**Calculated mean nearest-neighbour distance, effective electron mass, effective hole mass and minimum optical phonon frequency for crystals that contain aluminium**

For 9 crystals that contain aluminium, the mean nearest-neighbour distance, effective electron mass, effective hole mass and minimum optical phonon frequency were computed at the vdW-DF-cx level in SIESTA 5.4.2 and are listed here.

| crystal | mean nearest-neighbour distance (Å) | electron mass (mₑ) | hole mass (mₑ) | min. optical phonon at Γ (cm⁻¹) |
|---|---|---|---|---|
| Sc2AlN3 (I-4m2) | 2.02 | 0.64 | 4.6 | 172 |
| ScAlN2 (R-3m) | 2.12 | 0.36 | 0.5 | 223 |
| Y2ScAlN4 (Cmmm) | 2.24 | 0.20 | 0.3 | −206 |
| ZnAl2S4 (spinel) | 2.36 | 0.40 | 0.6 | 113 |
| AlAgSeS (I2_12_12_1) | 2.38 | 0.18 | 1.0 | −28 |
| CaAl2S4 (spinel) | 2.50 | 0.49 | 1.8 | 116 |
| Al2SbAs (P-4m2) | 2.55 | 0.13 | 0.2 | 75 |
| LiTiAlPd (F-43m) | 2.65 | 1.86 | 1.1 | 207 |
| LiZrAlPd (F-43m) | 2.74 | 0.92 | 0.9 | 190 |

The minimum optical phonon frequency ranged from −206 cm⁻¹ for Y2ScAlN4 to 223 cm⁻¹ for ScAlN2. Crystals with a larger effective electron mass mostly had a higher minimum optical phonon frequency as well, though not in every case. The trend did not hold for Sc2AlN3 and ScAlN2: Sc2AlN3 had the larger effective electron mass (0.64 mₑ, against 0.36 mₑ for ScAlN2), but its minimum optical phonon frequency, 172 cm⁻¹, was lower than that of ScAlN2, 223 cm⁻¹. Frequencies listed as negative in the table were imaginary frequencies. Wherever one appeared, the structure was not stable in the form that was calculated.